In the table below are the work function and mean nearest-neighbour distance of 7 films with (100) faces that contain sulfur. These values were not taken from elsewhere but calculated by us with PBEsol in VASP.

| crystal | crystal structure | film | work function (eV) | mean nearest-neighbour distance (Å) |
|---|---|---|---|---|
| HfSO(100) | – | 7 Å, S at the surface | 4.228 | 2.167 |
| RuS2(100) | Pnnm | 4.5 Å | 4.943 | 2.161 |
| Rb3AuHg2S3(100) | – | 10 Å, Hg at the surface | 3.836 | 2.788 |
| Mo3Si3S2O10(100) | – | 10 Å, S at the surface | 5.186 | 1.863 |
| NiPt2Te2S(100) | – | 8 Å, S at the surface | 5.038 | 2.430 |
| CoSbS(100) | Pmn2_1 | 5.4 Å | 4.749 | 2.198 |
| Mo2SO3(100) | – | 9 Å, S at the surface | 5.353 | 2.000 |

As the work function becomes larger, the mean nearest-neighbour distance generally becomes smaller, though a few crystals may depart from this pattern. This tendency does not hold everywhere. NiPt2Te2S(100) has a larger work function than HfSO(100) (5.038 eV against 4.228 eV), yet its mean nearest-neighbour distance of 2.430 Å is larger than the 2.167 Å of HfSO(100).